Densities of states near the Fermi level in a set of crystals that contain nitrogen

The densities of states near the Fermi level shown here for 19 crystals that contain nitrogen were obtained by calculation, with r2SCAN as the method and GPAW 26.7.0 as the program. The geometry of each crystal comes from an earlier relaxation with PBE. Unlike the other columns, the mean atomic mass needs no calculation beyond the chemical formula.

```
crystal            DOS within 0.2 eV of the Fermi level (states/eV per atom)  mean atomic mass (u)
HfMoCN (P3m1)                                                          0.358                 75.11
FeN (rock salt)                                                        0.711                 34.93
Li2PbPN (P4/mmm)                                                       0.482                 53.21
TaW3N4 (P-3m1)                                                         0.279                 98.56
HfN (NiAs type)                                                        0.260                 96.25
TaVN (P3m1)                                                            0.484                 81.97
Ga2PN (R3m)                                                            0.058                 46.11
Zr2HfN3 (I4/mmm)                                                       0.306                 67.16
RbScNiN2 (P-4m2)                                                       0.122                 43.43
Hf2TiMoN4 (P4mm)                                                       0.475                 69.60
Ga2AsN (P3m1)                                                          0.114                 57.09
ZrHf2MoN4 (P4mm)                                                       0.446                 75.02
Cu2NF (P-4m2)                                                          0.327                 40.02
GaInAsN (R3m)                                                          0.233                 68.37
Zr2HfCN2 (I4mm)                                                        0.241                 66.83
CrWMo2N4 (P-3m1)                                                       0.449                 60.47
Fe3RhN (Pm-3m)                                                         0.649                 56.89
Zr2Nb2N3 (I4/mmm)                                                      0.451                 58.61
AlCu2IN2 (I-4m2)                                                       0.233                 51.50
```

The density of states near the Fermi level and the mean atomic mass do not appear to be connected in any evident way here. A close match in density of states near the Fermi level does not guarantee one in mean atomic mass. Li2PbPN and TaVN, at 0.482 states/eV per atom and 0.484 states/eV per atom, have mean atomic masses of 53.21 u and 81.97 u.